**Band gap and electron affinity of films that contain oxygen**

The band gap and electron affinity of 9 films that contain oxygen were computed with PBE+D3 in SIESTA 5.4.2. The table collects the results. Before these calculations, the structures were relaxed with PBE.

| crystal | crystal structure | film | band gap (eV) | electron affinity (eV) |
|---|---|---|---|---|
| SiO2(110) | C222_1 | 4.4 Å | 5.6 | 2.8 |
| CsClO4(001) | F-43m | 12.1 Å | 5.4 | 1.3 |
| CaLaAlO4(100) | I4mm | 3.7 Å | 3.7 | 0.9 |
| MgZnO2(11-20) | P3m1 | 4.9 Å | 2.3 | 3.1 |
| NaLaSeO(11-20) | R3m | 12.0 Å | 1.9 | 1.8 |
| SnO2(0001) | P3_221 | 10.6 Å | 1.8 | 5.6 |
| Ca2PbO4(010) | Pbam | 14.9 Å | 1.5 | 3.4 |
| GeSnO4(110) | I4_1md | 9.4 Å | 1.4 | 6.5 |
| AlInCdO4(11-20) | R3m | 5.0 Å | 0.8 | 4.7 |

In general, a larger band gap goes with a smaller electron affinity, with some exceptions. For SiO2(110) and CaLaAlO4(100) the order is not as expected. SiO2(110) has a larger band gap (5.6 eV against 3.7 eV) and a larger electron affinity (2.8 eV against 0.9 eV).